Minimum direct gaps in a set of crystals that contain strontium

For 10 crystals that contain strontium, the minimum direct gaps were calculated with r2SCAN using VASP, and the results are collected in the table below. The geometries used here are not relaxed with the same method as the properties. They come from an earlier relaxation with LDA. The mean atomic mass is not a calculated result but follows directly from the chemical formula.

```
crystal,mean atomic mass (u),minimum direct gap (eV)
SrLa2HfO6 (P2_1/c),64,5.19
SrTiSnPbO6 (I-4),56,3.41
SrS (rock salt),60,3.24
Sr2HfTiO6 (P4mm),50,3.23
Sr2ZrHfS2O4 (I4/m),57,3.11
SrHfTiPbO6 (I-4),62,3.09
SrCaTi2O6 (P4/mmm),32,2.67
SrCaTi4Pb2O12 (I4/mmm),46,2.43
Ba2SrCaTi4O12 (I4/mmm),39,2.36
BaSrTi2O6 (Fm-3m),42,2.29
```

At 5.19 eV, the minimum direct gap of SrLa2HfO6 exceeds that of every other entry, and at 2.29 eV, the minimum direct gap of BaSrTi2O6 is below all the rest. Crystals with a larger minimum direct gap tend, on the whole, to have a higher mean atomic mass as well. SrTiSnPbO6 and SrHfTiPbO6 illustrate an exception: the minimum direct gap of SrTiSnPbO6 (3.41 eV) is larger than that of SrHfTiPbO6 (3.09 eV), but the mean atomic mass of SrTiSnPbO6 (56 u) is lower than that of SrHfTiPbO6 (62 u). SrCaTi2O6 and BaSrTi2O6 also run against the tendency, in that the larger minimum direct gap belongs to SrCaTi2O6 (2.67 eV, against 2.29 eV for BaSrTi2O6), while the mean atomic mass of SrCaTi2O6, 32 u, is lower than the 42 u found for BaSrTi2O6. If the table is divided according to whether the crystals contain titanium, the 7 that do have a mean minimum direct gap of 2.78 eV and the rest 3.85 eV.

These results do not establish that all the crystals listed can be made, and some of them exist only on paper.